Calculations with PET-OMat-S in UPET 0.3.1 supplied the density, mean nearest-neighbour distance and formation energy shown here for 11 crystals of space group R-3c.

| crystal | density (g/cm³) | mean nearest-neighbour distance (Å) | formation energy (eV/atom) |
|---|---|---|---|
| TaAl5 | 5.3 | 2.769 | −0.1769 |
| Ni3C | 8.0 | 1.881 | 0.0350 |
| Al5Mo | 4.1 | 2.726 | −0.2360 |
| Sr3As2 | 3.6 | 3.094 | −1.0870 |
| Lu2S3 | 6.2 | 2.656 | −2.0580 |
| KLiBr3 | 3.2 | 2.851 | −1.3105 |
| KNaBr3 | 3.0 | 3.000 | −1.2848 |
| Fe3C | 7.4 | 1.912 | 0.0329 |
| In2S3 | 4.7 | 2.594 | −0.5267 |
| NbAl5 | 3.9 | 2.767 | −0.2271 |
| CrAl5 | 3.5 | 2.688 | −0.0953 |

Across the table, density mostly falls as mean nearest-neighbour distance increases, so a larger mean nearest-neighbour distance tends to mean a lower density. For TaAl5 (mean nearest-neighbour distance 2.769 Å, density 5.3 g/cm³) and CrAl5 (mean nearest-neighbour distance 2.688 Å, density 3.5 g/cm³), the tendency fails: the larger mean nearest-neighbour distance belongs to TaAl5, yet its density is higher. Similar mean nearest-neighbour distance need not mean similar density: Lu2S3 (2.656 Å, 6.2 g/cm³) and CrAl5 (2.688 Å, 3.5 g/cm³) show this. Ni3C has the highest density in the table, at 8.0 g/cm³, and KNaBr3 the lowest, at 3.0 g/cm³.